### Calculated maximum gap near the Fermi level and maximum atomic spin moment of point defects in crystals that contain sulfur

For 7 point defects in crystals that contain sulfur I computed the maximum gap near the Fermi level and maximum atomic spin moment with mBJ. The calculations were carried out in VASP, and the table summarizes the results. The structures used here had been relaxed with r2SCAN in advance.

| crystal | crystal structure | defect | max. gap near the Fermi level (eV) | max. spin moment of an atom (μB) |
|---|---|---|---|---|
| Hg3S2Cl2 | I2_13 | 25% Se | 1.6 | 0.533 |
| CdS | wurtzite | Cd interstitial, cell of 37 atoms | 1.8 | 0.000 |
| NaBiS2 | R-3m | As-doped, cell of 28 atoms | 1.8 | 0.239 |
| AlAgS2 | I-42d | Pb-doped, cell of 32 atoms | 1.9 | 0.159 |
| BeS | zinc blende | Bi-doped, cell of 54 atoms | 2.1 | 0.507 |
| NaYS2 | R-3m | Y vacancy, cell of 27 atoms | 2.3 | 0.364 |
| Mg2SeS | P-4m2 | P-doped, cell of 32 atoms | 3.1 | 0.359 |

I find the largest maximum gap near the Fermi level for P-doped Mg2SeS (3.1 eV) and the smallest maximum gap near the Fermi level for Hg3S2Cl2 with 25% Se (1.6 eV). Knowing the maximum atomic spin moment of a crystal here gives no clear indication of its maximum gap near the Fermi level. A similar maximum atomic spin moment does not imply a similar maximum gap near the Fermi level here. The maximum atomic spin moment of the Y vacancy in NaYS2 is 0.364 μB and that of P-doped Mg2SeS is 0.359 μB, but their maximum gaps near the Fermi level are 2.3 eV and 3.1 eV.